Calculated elastic constant C11, mean nearest-neighbour distance and density of states near the Fermi level of crystals of space group P-6m2

The table lists the elastic constant C11, mean nearest-neighbour distance and density of states near the Fermi level of 8 crystals of space group P-6m2. All values were calculated with PBEsol in VASP 6.6.1.

```json
[
  {"crystal": "BaCdPt", "C11 (GPa)": 88, "mean nearest-neighbour distance (Å)": 2.963, "DOS within 0.2 eV of the Fermi level (states/eV per atom)": 0.4},
  {"crystal": "NiIr3", "C11 (GPa)": 587, "mean nearest-neighbour distance (Å)": 2.596, "DOS within 0.2 eV of the Fermi level (states/eV per atom)": 1.4},
  {"crystal": "AgAu2Sn", "C11 (GPa)": 88, "mean nearest-neighbour distance (Å)": 2.752, "DOS within 0.2 eV of the Fermi level (states/eV per atom)": 0.5},
  {"crystal": "CoCu2Ag", "C11 (GPa)": 244, "mean nearest-neighbour distance (Å)": 2.522, "DOS within 0.2 eV of the Fermi level (states/eV per atom)": 0.7},
  {"crystal": "VWN2", "C11 (GPa)": 702, "mean nearest-neighbour distance (Å)": 2.105, "DOS within 0.2 eV of the Fermi level (states/eV per atom)": 0.5},
  {"crystal": "PtRu5", "C11 (GPa)": 592, "mean nearest-neighbour distance (Å)": 2.615, "DOS within 0.2 eV of the Fermi level (states/eV per atom)": 0.9},
  {"crystal": "CrMo3N4", "C11 (GPa)": 640, "mean nearest-neighbour distance (Å)": 2.097, "DOS within 0.2 eV of the Fermi level (states/eV per atom)": 0.5},
  {"crystal": "TiCo6Mo", "C11 (GPa)": 461, "mean nearest-neighbour distance (Å)": 2.435, "DOS within 0.2 eV of the Fermi level (states/eV per atom)": 0.9}
]
```

Crystals with a higher elastic constant C11 mostly have a smaller mean nearest-neighbour distance. PtRu5 and CoCu2Ag go against this tendency. PtRu5 has the higher elastic constant C11, 592 GPa against 244 GPa. Yet its mean nearest-neighbour distance is larger, 2.615 Å against 2.522 Å.